## Table of effective electron mass and volume per atom for crystals of space group P-1

Below are 19 crystals of space group P-1. For each, the effective electron mass and volume per atom were calculated. The calculations used PBEsol in the unnamed code.

```
crystal,electron mass (mₑ),volume per atom (Å³)
AlGa3As2P2,0.215,21.72
RuAs4,0.395,18.72
LuNb4AgO12,1.852,17.26
MgSn3O4,0.463,17.09
Si4GeC,0.270,16.68
CsKAs2F12,0.883,16.14
Na4PbO4,0.373,15.58
RbKAs2F12,0.881,15.19
KTlAs2F12,0.911,15.16
Na4SnO4,0.378,14.97
LuAgAs4O12,0.430,14.04
Na4GeO4,0.399,13.58
NbAsO4,1.520,13.43
LuTa4AgO12,1.492,13.43
Li4SeSO8,1.111,12.42
YSc2In2N5,0.444,12.36
SiGeSn2O8,0.238,10.28
ZrGe2SnO8,0.311,10.03
SiGe2SnO8,0.256,9.65
```

The effective electron mass is largest for LuNb4AgO12 and smallest for AlGa3As2P2. The values are 1.852 mₑ and 0.215 mₑ. No clear trend links the volume per atom to the effective electron mass in these crystals. The effective electron mass is almost equal for RuAs4 (0.395 mₑ) and Na4GeO4 (0.399 mₑ). The volume per atom is not: 18.72 Å³ for RuAs4, 13.58 Å³ for Na4GeO4.

Calculations of this kind do not show whether all these crystals can be made. Some exist only on paper.